Here we have 12 crystals of space group P4/mmm that contain carbon, and for each one the table lists the density of states near the Fermi level, formation energy and lattice parameter a, all calculated with PBEsol in ABINIT 10.8.3.

```
crystal    DOS within 0.2 eV of the Fermi level (states/eV per atom)  formation energy (eV/atom)  a (Å)
HfTa3C4                                                         0.31                      -0.784  3.166
Ta3NbC4                                                         0.31                      -0.684  3.143
HfTaNb2C4                                                       0.31                      -0.756  4.483
Zr4CN3                                                          0.31                      -1.735  3.240
HfTaCN                                                          0.31                      -1.272  3.154
TiTaNb2C4                                                       0.32                      -0.759  4.414
ZrTaCN                                                          0.32                      -1.256  3.173
TiTa3C4                                                         0.32                      -0.793  3.118
TiTaCN                                                          0.36                      -1.284  3.076
Ti4CN3                                                          0.38                      -1.734  2.987
Nb4CN3                                                          0.44                      -1.068  3.109
TaMoCN                                                          0.61                      -0.506  3.107
```

If we look down the lattice parameter a column, HfTaNb2C4 has the largest lattice parameter a, 4.483 Å, while Ti4CN3 has the smallest lattice parameter a, 2.987 Å. As a rough rule in this table, a higher density of states near the Fermi level goes along with a smaller lattice parameter a, with some exceptions.

Take TiTaNb2C4 and Ta3NbC4, though. The density of states near the Fermi level of TiTaNb2C4 is higher, 0.32 states/eV per atom to 0.31 states/eV per atom, but its lattice parameter a, at 4.414 Å, is larger than the 3.143 Å of Ta3NbC4. A further pair goes against the trend. Comparing ZrTaCN with HfTaCN, the density of states near the Fermi level is 0.32 states/eV per atom against 0.31 states/eV per atom, so ZrTaCN has the higher density of states near the Fermi level, while its lattice parameter a comes out larger: 3.173 Å against 3.154 Å. Averaging the lattice parameter a over the 4 crystals that contain niobium gives 3.787 Å. Over the others it gives 3.128 Å.